**Calculated band gap and effective electron mass for crystals that contain tantalum**

For 10 crystals that contain tantalum, the table gives the band gap and effective electron mass. These values come from calculations with PBEsol, carried out in CP2K. Before these calculations, the structures had been relaxed with a different method, r2SCAN. The mean atomic mass is not a calculated result. It follows directly from the formula.

```
crystal      structure  mean atomic mass (u)  band gap (eV)  electron mass (mₑ)
TaVO5           P2_1/m                 44.56          1.518                2.40
LuTa2AlO8           P2                 57.65          3.603                2.27
YScTaNbO8           P2                 44.64          3.640                2.10
Na2TaO3           C2/m                 45.82          0.669                2.04
LuYTa2O8            P2                 62.81          4.029                1.78
LuTaO4            Immm                 69.99          3.061                1.52
Y3Sc3Ta2O14         C2                 44.89          3.517                1.24
Lu3Y3Ta2O14         C2                 62.61          3.439                1.14
SrTa2Bi2O9      I4/mmm                 72.25          2.154                0.42
TaInPb2O6         I4/m                 80.62          2.171                0.29
```

On the whole, crystals with a larger effective electron mass have a lower mean atomic mass, though there are exceptions. The tendency does not always hold. For LuTa2AlO8 the effective electron mass is 2.27 mₑ, for Y3Sc3Ta2O14 it is 1.24 mₑ. The mean atomic mass of LuTa2AlO8 is 57.65 u, which is higher than the 44.89 u of Y3Sc3Ta2O14. The effective electron mass spans from 0.29 mₑ for TaInPb2O6 up to 2.40 mₑ for TaVO5.